For 14 crystals of three elements, the formation energies were calculated with SevenNet-l3i5 in SevenNet, and the table gathers the results. One column stands apart: the mean atomic mass follows from the composition, not from the calculations.

```
crystal             mean atomic mass (u)  formation energy (eV/atom)
InCuSe2 (P-4m2)                     84.1                       -0.44
Li2TiO3 (C2/c)                      18.3                       -2.64
LiNbO3 (C2/m)                       29.6                       -2.44
ScAlSe3 (P6_3/mmc)                  61.8                       -1.11
Ga7Sb2As5 (R3m)                     79.0                       -0.27
Ni8Si7Ge (Pm)                       46.2                       -0.49
ZrTaMo (Cmmm)                      122.7                        0.11
MgCd3O4 (Cmmm)                      53.2                       -1.38
TaWMo2 (F-43m)                     139.2                       -0.13
Mg3ZnF8 (Cmmm)                      24.2                       -3.27
In3Sb2As (Cm)                      110.5                       -0.15
CrSiPb (C2)                         95.8                        0.27
Hf4TaC5 (R-3m)                      95.5                       -0.95
Ti3GaN4 (P3m1)                      33.7                       -1.17
```

Of all the crystals listed, CrSiPb has the highest formation energy (0.27 eV/atom) and Mg3ZnF8 the lowest formation energy (-3.27 eV/atom). Sorting the table by mean atomic mass reveals a broad trend: crystals with a higher mean atomic mass mostly have a higher formation energy too. The rule does not hold for every pair. ScAlSe3 has a higher mean atomic mass than Ni8Si7Ge (61.8 u against 46.2 u), yet a lower formation energy (-1.11 eV/atom against -0.49 eV/atom). Comparing TaWMo2 with CrSiPb gives one more exception. The higher mean atomic mass belongs to TaWMo2, at 139.2 u against 95.8 u, but its formation energy of -0.13 eV/atom is still lower than the 0.27 eV/atom of CrSiPb. The 3 crystals that contain oxygen have a mean formation energy of -2.15 eV/atom, against -0.69 eV/atom for the rest.